For this exercise we calculated the maximum atomic spin moments of 10 crystals of space group R3 that contain oxygen with HSE06, using VASP, and collected the results in the table. The structures used here were not relaxed with the same method: they had been relaxed with r2SCAN beforehand. No calculation is behind the mean atomic mass. The formula of each crystal determines it.

| crystal | mean atomic mass (u) | max. spin moment of an atom (μB) |
|---|---|---|
| AlFeBi2O6 | 59.68 | 4.19 |
| Hf2FeNiO6 | 56.75 | 3.69 |
| VIn3O6 | 49.14 | 1.86 |
| Fe3TeO6 | 39.11 | 4.15 |
| V3InO6 | 36.36 | 1.89 |
| Sc2TiInO6 | 34.86 | 0.81 |
| TiV2RuO6 | 34.68 | 1.91 |
| Mn2FeNiO6 | 32.04 | 3.71 |
| Ti2FeNiO6 | 30.63 | 3.68 |
| Fe3SO6 | 29.56 | 4.05 |

Sorting the crystals by maximum atomic spin moment does not bring any order into the mean atomic mass. Although Hf2FeNiO6 and Ti2FeNiO6 agree closely in maximum atomic spin moment (3.69 μB and 3.68 μB), the mean atomic mass of Hf2FeNiO6 is 56.75 u and that of Ti2FeNiO6 is 30.63 u. Averaged over the 6 crystals that contain iron, the maximum atomic spin moment is 3.91 μB. For the remaining crystals the average is 1.62 μB. The maximum atomic spin moment is largest for AlFeBi2O6, at 4.19 μB, and smallest for Sc2TiInO6, at 0.81 μB.